Calculated density, density of states near the Fermi level and Fermi velocity for crystals that contain nitrogen

Here are 7 crystals that contain nitrogen with their density, density of states near the Fermi level and Fermi velocity. The values come from HSE06 calculations run in the unnamed plane-wave code.

```
crystal          density (g/cm³)  DOS within 0.2 eV of the Fermi level (states/eV per atom)  mean Fermi velocity (×10⁵ m/s)
WMoN2 (P-6m2)               12.8                                                        0.4                            7.61
VMoN2 (P-6m2)                8.0                                                        0.4                            5.26
TaMoN2 (P-6m2)              12.3                                                        0.4                            5.35
NbMoN2 (P-6m2)               8.8                                                        0.4                            5.56
ZrTi2N (Cmmm)                5.6                                                        0.3                            4.93
HfN (rock salt)             13.8                                                        0.3                           12.65
BaPbNCl (Pmm2)               6.0                                                        0.2                            3.16
```

There is a rough trend. A higher Fermi velocity usually comes with a higher density. Compare NbMoN2 and TaMoN2: NbMoN2 has a Fermi velocity of 5.56 ×10⁵ m/s and TaMoN2 one of 5.35 ×10⁵ m/s, so NbMoN2 has the higher Fermi velocity. Its density is lower, though: 8.8 g/cm³ for NbMoN2, 12.3 g/cm³ for TaMoN2.